Results for films that contain zirconium: density of states near the Fermi level, work function, mean nearest-neighbour distance and surface energy

The table below gives the density of states near the Fermi level, work function, mean nearest-neighbour distance and surface energy of 11 films that contain zirconium, as calculated with PBEsol in the unnamed plane-wave code.

```
crystal	crystal structure	film	DOS within 0.2 eV of the Fermi level (states/eV per atom)	work function (eV)	mean nearest-neighbour distance (Å)	surface energy (J/m²)
Zr6ZnSb2(10-10)	P-62m	13.2 Å	1.0	3.76	2.8158	1.77
Zr2S(11-20)	CdI2 type	14.1 Å	0.8	3.40	2.5038	1.81
Zr2Ga(100)	I4/mcm	9.9 Å	1.0	3.19	2.7353	2.22
Zr2InC(10-10)	P6_3/mmc	5.8 Å	0.9	4.12	2.4292	2.23
ZrO(10-10)	P-62m	7.6 Å	0.6	3.49	2.1698	2.35
ZrSi(001)	Pnma	5.3 Å	1.0	4.03	2.5527	2.50
ZrHfN(100)	Pmn2_1	6.5 Å	0.9	3.21	2.1201	2.53
ZrRuP(001)	Pnma	10.9 Å	0.8	3.51	2.4670	2.62
ZrReSi(10-10)	P-62m	18.0 Å	0.5	4.07	2.5667	3.01
Zr2Hf2CN3(11-20)	R3m	8.1 Å	0.4	3.10	2.1701	3.14
ZrHf4C5(100)	C2/m	14.1 Å	0.4	3.83	2.2175	4.23
```

The surface energy is highest for ZrHf4C5(100) (4.23 J/m²) and lowest for Zr6ZnSb2(10-10) (1.77 J/m²). A tendency can be seen for the density of states near the Fermi level to be lower where the surface energy is higher. Against this tendency, ZrSi(001) has a higher surface energy than Zr2S(11-20) (2.50 J/m² against 1.81 J/m²) and still a higher density of states near the Fermi level (1.0 states/eV per atom against 0.8 states/eV per atom).